Crystals that contain titanium: density and volume per atom

I ran PBEsol calculations in GPAW for 12 crystals that contain titanium. The table gives their density and volume per atom.

| crystal | structure | density (g/cm³) | volume per atom (Å³) |
|---|---|---|---|
| TiSiO4 | P6_3 | 1.86 | 20.77 |
| Ti2SiO6 | C2 | 2.41 | 16.84 |
| TiSi | zinc blende | 2.70 | 23.39 |
| TiB12C2 | R-3m | 2.94 | 7.60 |
| Ti2SiGe | P2_1/c | 5.41 | 15.08 |
| Ti2Al5Pt | P2 | 5.68 | 15.57 |
| TiMo3Ge8 | Pm | 8.09 | 15.68 |
| Ti3NbCo8 | R3m | 8.23 | 11.90 |
| Ti2Al3RhRu4 | P4mm | 8.32 | 13.64 |
| Ti2TaMoC4 | R3m | 8.52 | 10.25 |
| TiCo4Mo | F-43m | 8.97 | 11.71 |
| Hf2TiN3 | Immm | 11.41 | 10.84 |

For volume per atom, TiSi is at the top with 23.39 Å³. TiB12C2 is at the bottom with 7.60 Å³. Crystals with a larger volume per atom mostly have a lower density. It is a tendency, not a strict rule.

Ti2Al3RhRu4 and TiB12C2 go against this. Ti2Al3RhRu4 has the larger volume per atom, 13.64 Å³ against 7.60 Å³. Yet its density is higher, 8.32 g/cm³ against 2.94 g/cm³. The higher density of Ti2Al3RhRu4 comes from the weight of its atoms. Their average mass is 68 u, compared with 13 u for TiB12C2. This holds even though Ti2Al3RhRu4 has the larger volume per atom. Density is mean atomic mass divided by volume per atom, and here the mass ratio is larger than the volume ratio. The mean volume per atom is 19.02 Å³ for the 4 crystals that contain silicon. It is 12.15 Å³ for all others.